Computed electron affinity, ionisation energy and band gap across films with (100) faces

The table below lists the electron affinity, ionisation energy and band gap of 9 films with (100) faces. All values were calculated with r2SCAN in GPAW. All calculations start from structures that were relaxed earlier with PBEsol.

| crystal | crystal structure | film | electron affinity (eV) | ionisation energy (eV) | band gap (eV) |
|---|---|---|---|---|---|
| Ga4InAs5(100) | I-4 | 4.6 Å | 4.247 | 4.9 | 0.69 |
| Ga3As2P(100) | Imm2 | 7.9 Å | 4.022 | 5.4 | 1.34 |
| GaIn2P3(100) | I-4m2 | 6.1 Å | 4.746 | 5.4 | 0.62 |
| Cd4HgTe5(100) | Imm2 | 9.2 Å | 3.782 | 5.4 | 1.66 |
| Al2GaP2N(100) | Imm2 | 9.0 Å | 4.244 | 5.4 | 1.20 |
| Ga2InP3(100) | Imm2 | 7.9 Å | 4.021 | 5.6 | 1.55 |
| Al2GaP3(100) | Imm2 | 5.8 Å | 5.123 | 5.8 | 0.66 |
| Al5As4P(100) | Imm2 | 4.0 Å | 3.642 | 6.0 | 2.34 |
| HfTiO4(100) | I-4m2 | 7.8 Å | 3.653 | 7.2 | 3.50 |

No crystal here exceeds HfTiO4(100) in band gap, which reaches 3.50 eV, and none falls below GaIn2P3(100), which comes to 0.62 eV. The electron affinity and the band gap move mostly in opposite directions: a larger electron affinity usually goes with a smaller band gap.

Compare Al2GaP3(100) with GaIn2P3(100): although Al2GaP3(100) has the larger electron affinity, 5.123 eV as opposed to 4.746 eV, its band gap (0.66 eV) is larger than that of GaIn2P3(100) (0.62 eV). If only the 6 crystals that contain gallium are taken, the mean band gap is 1.01 eV. For the crystals that remain it is 2.50 eV.